**Computed surface energy and density of states near the Fermi level of selected films that contain copper**

The table below lists the surface energy and density of states near the Fermi level of 8 films that contain copper. All values were calculated with PBEsol in VASP 6.6.1.

| crystal | crystal structure | film | surface energy (J/m²) | DOS within 0.2 eV of the Fermi level (states/eV per atom) |
|---|---|---|---|---|
| CoCu2Ru(11-20) | P3m1 | 7.7 Å | 2.437 | 0.991 |
| TiAl3Cu(11-20) | P3m1 | 4.2 Å | 1.411 | 0.775 |
| NiCuSb2(10-10) | P-3m1 | 7.0 Å | 0.846 | 0.557 |
| CuAu3Sn4(100) | C2/m | 16.2 Å | 1.022 | 0.444 |
| CuAu3(111) | Cu3Au type | 6.9 Å | 1.090 | 0.431 |
| CuAsS(001) | Pnma | 10.7 Å | 1.057 | 0.430 |
| Al4Cu(001) | Immm | 7.0 Å | 1.047 | 0.427 |
| Al2Cu3(100) | C2/m | 3.5 Å | 1.643 | 0.381 |

The highest density of states near the Fermi level in the table belongs to CoCu2Ru(11-20), with 0.991 states/eV per atom, and the lowest density of states near the Fermi level to Al2Cu3(100), with 0.381 states/eV per atom. No clear trend links the density of states near the Fermi level to the surface energy in this table.